### Films that contain aluminium, calculated work function and density of states near the Fermi level

We calculated the work function and density of states near the Fermi level of 21 films that contain aluminium with PBEsol, using VASP 6.6.1. The results are collected in the table. All calculations started from structures that had been relaxed with PBE.

\begin{tabular}{lrrrr}
\hline
crystal & crystal structure & film & work function (eV) & DOS within 0.2 eV of the Fermi level (states/eV per atom) \\
\hline
Al2CS(11-20) & R-3m & 4.8 Å & 4.1 & 0.25 \\
LaAl2Ge2(11-20) & P-3m1 & 6.5 Å & 3.7 & 0.33 \\
Al3NiPt(11-20) & – & 8 Å, Al at the surface & 4.8 & 0.35 \\
Al5Mo(10-10) & P6\_322 & 12.8 Å & 4.1 & 0.36 \\
Al6CuPt2(10-10) & P-3m1 & 14.3 Å & 4.4 & 0.41 \\
ZrAl3(100) & I4/mmm & 10.0 Å & 4.3 & 0.42 \\
Al6Co(100) & C2/m & 8.6 Å & 4.2 & 0.47 \\
Al2Ni(001) & Immm & 16.0 Å & 4.2 & 0.48 \\
AlNi(110) & CsCl type & 14.3 Å & 4.8 & 0.51 \\
CaAlSi(11-20) & P-6m2 & 6.3 Å & 4.0 & 0.53 \\
LiYAlSi2(100) & Imm2 & 6.0 Å & 3.9 & 0.54 \\
MnAl2Ni(110) & P4/mmm & 7.9 Å & 4.7 & 0.54 \\
Al2CoRh(110) & P4/mmm & 8.3 Å & 4.9 & 0.57 \\
Al3CoCuRu(010) & Amm2 & 6.2 Å & 4.9 & 0.64 \\
VAl3(100) & I4/mmm & 7.5 Å & 4.5 & 0.64 \\
Al4CuRu(11-20) & R-3m & 6.2 Å & 4.4 & 0.65 \\
TiAl4(11-20) & R-3m & 4.4 Å & 4.0 & 0.73 \\
Al2CoNi(110) & Pmm2 & 8.7 Å & 4.6 & 0.88 \\
AlFe3(110) & – & 8 Å, Fe at the surface & 4.8 & 1.02 \\
ScAlRu2(110) & – & 9 Å, Al at the surface & 4.7 & 1.05 \\
LaCeAl2Si2(010) & Imm2 & 4.3 Å & 3.1 & 1.63 \\
\hline
\end{tabular}

Of the crystals in the table, LaCeAl2Si2(010) had the highest density of states near the Fermi level (1.63 states/eV per atom) and Al2CS(11-20) the lowest density of states near the Fermi level (0.25 states/eV per atom). In this table, the density of states near the Fermi level and the work function showed no clear relation to each other. We split the table into the 3 crystals that contain silicon and the rest. Their mean densities of states near the Fermi level were 0.90 states/eV per atom and 0.57 states/eV per atom.